The table below lists the mean nearest-neighbour distance and surface energy of 9 films that contain sulfur, all calculated with MACE-MPA-0 in MACE.

```
crystal,crystal structure,film,mean nearest-neighbour distance (Å),surface energy (J/m²)
ScS(110),rock salt,9.1 Å,2.552,0.9
Cd2HgSeS2(11-20),P3m1,4.3 Å,2.527,0.2
MgHg2SeS2(11-20),P3m1,8.5 Å,2.505,0.2
HfSnS4(110),Imma,10.4 Å,2.489,0.4
Li3AlGa2Se3S3(010),Cm,16.5 Å,2.457,0.3
TiSnS4(110),Imma,10.0 Å,2.387,0.3
ZnS(11-20),P6_3mc,9.6 Å,2.313,0.4
FeTeS(010),Pmn2_1,9.6 Å,2.311,0.7
CaSO4(110),F-43m,6.0 Å,1.614,0.2
```

Of all the crystals in the table, ScS(110) has the largest mean nearest-neighbour distance at 2.552 Å, while CaSO4(110) has the smallest mean nearest-neighbour distance at 1.614 Å. For these crystals, the surface energy and the mean nearest-neighbour distance appear to vary independently of each other.